Computed Poisson's ratio, formation energy and estimated Vickers hardness for a set of crystals that contain arsenic

Here we compare 13 crystals that contain arsenic in terms of their Poisson's ratio, formation energy and estimated Vickers hardness. The values were computed with SevenNet-0, using SevenNet. Only the mean atomic mass is not a calculated quantity here. It is determined by the chemical formula.

| crystal | Poisson's ratio | formation energy (eV/atom) | estimated Vickers hardness (GPa) | mean atomic mass (u) |
|---|---|---|---|---|
| In4Sb2AsP (Pc) | 0.358 | −0.141 | 1.8 | 101.09 |
| In6SbAs2P3 (P31m) | 0.322 | −0.184 | 2.8 | 87.79 |
| In6SbAsP4 (C222) | 0.316 | −0.179 | 3.0 | 84.12 |
| In5As2P3 (I-4m2) | 0.298 | −0.218 | 3.7 | 81.69 |
| Al2In3As5 (Cm) | 0.311 | −0.333 | 3.3 | 77.30 |
| Al3In3Sb2As3P (P31m) | 0.337 | −0.283 | 2.9 | 77.06 |
| Al2In3BAs6 (Cm) | 0.324 | −0.150 | 3.4 | 71.56 |
| Al3In3SbAs3P2 (P31m) | 0.328 | −0.323 | 3.4 | 69.49 |
| AlGa2As3 (C222) | 0.296 | −0.404 | 4.3 | 65.20 |
| Al2In3As2P3 (Cm) | 0.307 | −0.357 | 4.1 | 64.12 |
| Al5InSbAs4P (Cm) | 0.315 | −0.410 | 4.0 | 58.51 |
| AlGaBAs3 (P3m1) | 0.303 | −0.115 | 4.9 | 55.38 |
| Al4GaB3As8 (Cm) | 0.319 | −0.116 | 4.7 | 50.59 |

In this set, no crystal exceeds In4Sb2AsP in Poisson's ratio (0.358), and none falls below AlGa2As3 (0.296). On the whole, the Poisson's ratio is lower in crystals whose estimated Vickers hardness is higher, although not in every case. The tendency breaks down for Al4GaB3As8 and In5As2P3: Al4GaB3As8 has the higher estimated Vickers hardness of the two (4.7 GPa against 3.7 GPa), yet its Poisson's ratio (0.319) is higher than that of In5As2P3 (0.298). Averaged over the 6 crystals that contain antimony, the Poisson's ratio is 0.329, compared with 0.308 for the remaining ones.